The mean nearest-neighbour distance, minimum direct gap, minimum optical phonon frequency and maximum zone-centre phonon frequency without LO shift of 9 crystals that contain gallium were computed with r2SCAN in the unnamed plane-wave code. The table collects the results.

```
crystal             mean nearest-neighbour distance (Å)  minimum direct gap (eV)  min. optical phonon at Γ (cm⁻¹)  max. phonon at Γ, no LO shift (cm⁻¹)
GaN (P4_2/mnm)                                   1.9161                      2.3                             81.4                                 751.6
ScAlGa2N4 (P-42m)                                1.9420                      3.4                            190.2                                 709.6
Sc3AlGaN5 (Imm2)                                 2.1314                      1.5                            -82.6                                 701.1
ScAlGa2O6 (R3)                                   1.9165                      4.9                            190.5                                 700.1
YGa4N5 (C2/m)                                    2.0637                      2.0                           -135.2                                 683.4
GaIn2BiO6 (R3)                                   2.0736                      2.9                            107.3                                 606.2
Al3Ga2AsP4 (R3m)                                 2.3754                      2.1                             59.3                                 473.2
Ga2SiS (I-42d)                                   2.3923                      1.9                             85.2                                 412.2
Ga2Ag2TeSe3 (Fmm2)                               2.5148                      0.1                             30.1                                 256.1
```

Where the maximum zone-centre phonon frequency without LO shift is higher, the mean nearest-neighbour distance is usually smaller. Compare Sc3AlGaN5 and YGa4N5. The maximum zone-centre phonon frequency without LO shift is 701.1 cm⁻¹ for Sc3AlGaN5 and 683.4 cm⁻¹ for YGa4N5. The mean nearest-neighbour distance of Sc3AlGaN5, 2.1314 Å, is nevertheless larger than that of YGa4N5, 2.0637 Å.

In the table, imaginary phonon frequencies are given with a negative sign. Any structure with such a frequency is unstable in this form. Some of these crystals exist only on paper. The calculations do not show whether all of them can be made.